For this comparison I took 10 crystals that contain selenium and calculated their minimum direct gaps with r2SCAN+D3(BJ), using GPAW 26.7.0. I used crystal structures that had already been relaxed with PBE. No calculation lies behind the mean atomic mass. The formula fixes it.

| crystal | structure | mean atomic mass (u) | minimum direct gap (eV) |
|---|---|---|---|
| Zn2Hg2SeS3 | Pm | 88.39 | 0.464 |
| RbAuSe | Cmcm | 120.47 | 2.247 |
| Cd4Te3Se | Cm | 113.93 | 0.844 |
| ZnIn2Se4 | I-4 | 87.27 | 1.381 |
| Zn2TeSe | P3m1 | 84.33 | 0.930 |
| Zn2Cd2SeS3 | Pm | 66.34 | 1.336 |
| ZnSe | wurtzite | 72.18 | 1.753 |
| ZnIn2Se4 | I-42m | 87.27 | 1.235 |
| GeSe2 | I-42d | 76.86 | 2.050 |
| ZnBeTeSe | P3m1 | 70.24 | 1.799 |

The minimum direct gaps range from 0.464 eV for Zn2Hg2SeS3 up to 2.247 eV for RbAuSe. In this table I find no clear connection between the mean atomic mass and the minimum direct gap. With a mean atomic mass of 88.39 u for Zn2Hg2SeS3 and 87.27 u for ZnIn2Se4 (I-4), the two are nearly alike in that respect. Their minimum direct gaps, 0.464 eV and 1.381 eV, are not.